Here we look at 10 crystals that contain gallium. Their minimum direct gaps, given in the table, come from calculations with r2SCAN carried out in GPAW. The calculations were done on structures relaxed beforehand with a separate method, PBE+D3(BJ). Unlike the other columns, the mean atomic mass needs no calculation of this kind, since it follows from the formula.

```
crystal          mean atomic mass (u)  minimum direct gap (eV)
AlGaCl6 (C2)                       39                     4.28
Ga8SeS7 (P3m1)                     54                     2.02
Ga3InS4 (P3m1)                     57                     1.73
GaCuBr2Cl2 (Cm)                    61                     0.88
GaInS2 (P-6m2)                     62                     1.45
Ga2SeS (P3m1)                      63                     1.65
GaSe (R3m)                         74                     1.29
Ga3InSe4 (P3m1)                    80                     1.07
Ga2TeSe (Cm)                       87                     0.99
Ga3InTe4 (P3m1)                   104                     0.78
```

If we order the crystals by mean atomic mass, the minimum direct gap mostly decreases along the list, so a higher mean atomic mass tends to come with a smaller minimum direct gap. GaSe and GaCuBr2Cl2 go against this tendency. GaSe has the higher mean atomic mass (74 u against 61 u), yet its minimum direct gap is larger: 1.29 eV against 0.88 eV. Of all the crystals in the table, AlGaCl6 has the largest minimum direct gap, 4.28 eV, and Ga3InTe4 the smallest, 0.78 eV.